## Crystals that contain oxygen compared by density and band gap

For 12 crystals that contain oxygen we calculated density and band gap with vdW-DF-cx, using SIESTA 5.4.2, and collected the results in the table.

\begin{tabular}{lrr}
\hline
crystal & density (g/cm³) & band gap (eV) \\
\hline
Ca2TaInO6 (P4/mmm) & 5.84 & 1.1 \\
CrO2 (P4\_2/mnm) & 4.96 & 0.0 \\
SiO2 (P6\_422) & 2.38 & 5.8 \\
NbO2F (Amm2) & 3.93 & 1.7 \\
GeSnO2 (Cmc2\_1) & 5.81 & 1.3 \\
LiNbO3 (R3c) & 4.59 & 3.3 \\
SnO2 (P6\_222) & 3.70 & 1.6 \\
SrCaPb2O6 (I-42m) & 7.17 & 0.0 \\
SrSnO3 (cubic perovskite) & 6.17 & 0.8 \\
InCuO2 (R-3m) & 6.22 & 0.2 \\
AlInO3 (I4/mcm) & 6.24 & 0.7 \\
LiGaO2 (R-3m) & 4.92 & 3.7 \\
\hline
\end{tabular}

The band gap and the density tend to move in opposite directions: a larger band gap usually comes with a lower density. The tendency does not hold for SrSnO3 and CrO2. The band gap of SrSnO3 is larger, at 0.8 eV against 0.0 eV, but its density is higher: 6.17 g/cm³ against 4.96 g/cm³. Averaged over the 3 crystals that contain indium, the density is 6.10 g/cm³, against 4.85 g/cm³ for the rest.